The effective electron masses of 6 crystals of space group P2/m, calculated at the rev-vdW-DF2 level with CP2K, are listed in the table. Prior to these calculations, all structures were relaxed with PBE+D3(BJ). The mean atomic mass column is determined by the formula of each crystal, not by the calculations.

| crystal | mean atomic mass (u) | electron mass (mₑ) |
|---|---|---|
| PtSnS4 | 73.7 | 0.52 |
| Al2PBrCl2 | 39.3 | 0.54 |
| Lu2PBrCl2 | 88.6 | 0.82 |
| ZrPtS4 | 69.1 | 0.41 |
| HfPtS4 | 83.6 | 0.43 |
| Sc2PBrCl2 | 45.3 | 2.83 |

The effective electron masses are not ordered in any evident manner by the mean atomic masses. The mean effective electron mass is 0.45 mₑ for the 3 members that contain sulfur and 1.40 mₑ for the remainder of the set.